Calculated volume per atom and density of crystals that contain titanium

Listed here are 7 crystals that contain titanium together with their volume per atom and density, as calculated in GPAW at the BLYP+D3(BJ) level. The mean atomic mass given for each crystal follows from its formula alone.

```
crystal            volume per atom (Å³)  mean atomic mass (u)  density (g/cm³)
TiC (WC type)                      10.5                 29.94             4.75
TiNi (CsCl type)                   12.8                 53.28             6.91
TiTe (rock salt)                   21.3                 87.73             6.84
TiS2 (CdI2 type)                   17.8                 37.33             3.48
TiC (rock salt)                     9.8                 29.94             5.05
BaTiO3 (P4mm)                      13.2                 46.64             5.88
TiSe2 (CdI2 type)                  20.4                 68.60             5.58
```

The highest density here belongs to TiNi (6.91 g/cm³), and the lowest to TiS2 (3.48 g/cm³). There is a broad tendency for the density and the mean atomic mass to rise together, with some exceptions. The tendency does not hold for TiC (rock salt) and TiS2. Although TiC (rock salt) has a higher density (5.05 g/cm³, against 3.48 g/cm³ for TiS2), its mean atomic mass of 29.94 u is lower than the 37.33 u of TiS2. The lower density of TiS2 compared with TiC (rock salt), despite its heavier atoms, comes from its larger volume per atom, 17.8 Å³ against 9.8 Å³. As density is mean atomic mass over volume per atom, this accounts for the difference. TiNi and TiTe have almost the same density (6.91 g/cm³ and 6.84 g/cm³) but clearly different values of mean atomic mass (53.28 u and 87.73 u).